This section reports the lattice parameter a and density of 13 crystals with the cubic perovskite structure that contain oxygen. The values were calculated with SevenNet, using SevenNet-l3i5. Unlike the other columns, the mean atomic mass is obtained directly from the composition.

```json
[
  {"crystal": "RuBiO3", "a (Å)": 4.0000, "mean atomic mass (u)": 71.6, "density (g/cm³)": 9.290},
  {"crystal": "AgNbO3", "a (Å)": 4.0214, "mean atomic mass (u)": 49.8, "density (g/cm³)": 6.352},
  {"crystal": "AlBiO3", "a (Å)": 3.7885, "mean atomic mass (u)": 56.8, "density (g/cm³)": 8.672},
  {"crystal": "LaCuO3", "a (Å)": 3.8727, "mean atomic mass (u)": 50.1, "density (g/cm³)": 7.160},
  {"crystal": "LaTiO3", "a (Å)": 3.9582, "mean atomic mass (u)": 47.0, "density (g/cm³)": 6.287},
  {"crystal": "NiBiO3", "a (Å)": 3.8041, "mean atomic mass (u)": 63.1, "density (g/cm³)": 9.522},
  {"crystal": "SrTaO3", "a (Å)": 4.0660, "mean atomic mass (u)": 63.3, "density (g/cm³)": 7.820},
  {"crystal": "KNbO3", "a (Å)": 4.0567, "mean atomic mass (u)": 36.0, "density (g/cm³)": 4.477},
  {"crystal": "BaTaO3", "a (Å)": 4.1305, "mean atomic mass (u)": 73.3, "density (g/cm³)": 8.631},
  {"crystal": "CdCoO3", "a (Å)": 3.7633, "mean atomic mass (u)": 43.9, "density (g/cm³)": 6.834},
  {"crystal": "CdTiO3", "a (Å)": 3.8864, "mean atomic mass (u)": 41.7, "density (g/cm³)": 5.892},
  {"crystal": "SiPbO3", "a (Å)": 3.7478, "mean atomic mass (u)": 56.7, "density (g/cm³)": 8.936},
  {"crystal": "PbSbO3", "a (Å)": 4.2110, "mean atomic mass (u)": 75.4, "density (g/cm³)": 8.383}
]
```

The densities roughly follow the mean atomic masses, with the higher densities found mostly among the crystals of higher mean atomic mass. This does not hold for PbSbO3 compared with NiBiO3. With a higher mean atomic mass, 75.4 u versus 63.1 u, PbSbO3 nonetheless has a lower density, 8.383 g/cm³ versus 9.522 g/cm³. The lower density of PbSbO3 compared with NiBiO3 is explained by its volume per atom of 14.934 Å³, against 11.010 Å³, which outweighs its heavier atoms. For SrTaO3 and SiPbO3, the tendency is not followed either. SrTaO3 is found to have the higher mean atomic mass of the two (63.3 u and 56.7 u, respectively), whereas the density calculated for SrTaO3 (7.820 g/cm³) is lower than that calculated for SiPbO3 (8.936 g/cm³). Although the atoms of SrTaO3 are heavier, it is the less dense of the two, because they take up more room: 13.444 Å³ per atom against 10.528 Å³ for SiPbO3.